Maximum shift of a host atom and outward shift of the neighbours for a set of magnesium vacancies in crystals that contain oxygen

Below are 14 magnesium vacancies in crystals that contain oxygen. Their maximum shift of a host atom and outward shift of the neighbours come from MACE-MPA-0 calculations run in MACE 0.3.16.

| crystal | crystal structure | defect | max. shift of a host atom (Å) | mean outward shift of neighbours (Å) |
|---|---|---|---|---|
| Mg2GeO4 | P-3m1 | Mg vacancy (site 2 of 2), cell of 27 atoms | 0.09 | 0.085 |
| MgGa2O4 | spinel | Mg vacancy, cell of 27 atoms | 0.09 | 0.090 |
| MgRh2O4 | spinel | Mg vacancy, cell of 27 atoms | 0.13 | 0.129 |
| Mg3ZnO4 | Cmmm | Mg vacancy (site 1 of 2), cell of 31 atoms | 0.14 | 0.125 |
| MgAlInO4 | R3m | Mg vacancy, cell of 27 atoms | 0.14 | 0.132 |
| MgGaInO4 | R3m | Mg vacancy, cell of 27 atoms | 0.16 | 0.153 |
| Mg2ZnO3 | C2/m | Mg vacancy (site 1 of 3), cell of 35 atoms | 0.17 | 0.149 |
| MgCO3 | R-3c | Mg vacancy, cell of 39 atoms | 0.17 | 0.146 |
| CaMgC2O6 | R-3 | Mg vacancy, cell of 39 atoms | 0.19 | 0.176 |
| Mg2ZnHgO4 | P4/mmm | Mg vacancy, cell of 31 atoms | 0.23 | 0.215 |
| Mg2Zn2CdO5 | Cm | Mg vacancy (site 2 of 2), cell of 29 atoms | 0.27 | 0.242 |
| Mg4MnO5 | R-3m | Mg vacancy (site 1 of 2), cell of 39 atoms | 0.35 | 0.214 |
| RbMgBO3 | P6_3/mmc | Mg vacancy, cell of 35 atoms | 0.57 | 0.512 |
| Na6MgO4 | P6_3mc | Mg vacancy, cell of 43 atoms | 0.75 | 0.172 |

The largest outward shift of the neighbours in the set belongs to the Mg vacancy in RbMgBO3 at 0.512 Å, the smallest to the Mg vacancy in Mg2GeO4 at 0.085 Å. In most cases a crystal whose maximum shift of a host atom is larger than another's also has an outward shift of the neighbours that is larger. The Mg vacancy in Na6MgO4 and the Mg vacancy in Mg2ZnHgO4 go the other way. Although the maximum shift of a host atom of the Mg vacancy in Na6MgO4 is larger (0.75 Å versus 0.23 Å), its outward shift of the neighbours of 0.172 Å is smaller than the 0.215 Å found for the Mg vacancy in Mg2ZnHgO4.